Calculated volume per atom and density of crystals of space group P6_222

For 9 crystals of space group P6_222, unnamed-code calculations at the PBE level give the volume per atom and density shown below. Mean atomic mass comes from the formula, not from the calculations.

```
crystal	mean atomic mass (u)	volume per atom (Å³)	density (g/cm³)
Zn	65	15.9	6.8
NbSi2	50	14.7	5.6
WSi2	80	13.6	9.8
MgO	20	10.9	3.1
Na	23	45.2	0.8
SiC	20	9.7	3.4
InAs	95	26.5	5.9
B	11	6.7	2.7
GaN	42	10.7	6.5
```

As mean atomic mass rises, density mostly rises too. InAs and Zn break the pattern. The mean atomic mass of InAs is higher (95 u against 65 u), but its density is lower (5.9 g/cm³ against 6.8 g/cm³). InAs is less dense than Zn despite heavier atoms, because its atoms take up more room: 26.5 Å³ per atom against 15.9 Å³. Density is the mean atomic mass divided by the volume per atom, so the extra room outweighs the extra mass. The density is highest for WSi2, at 9.8 g/cm³, and lowest for Na, at 0.8 g/cm³.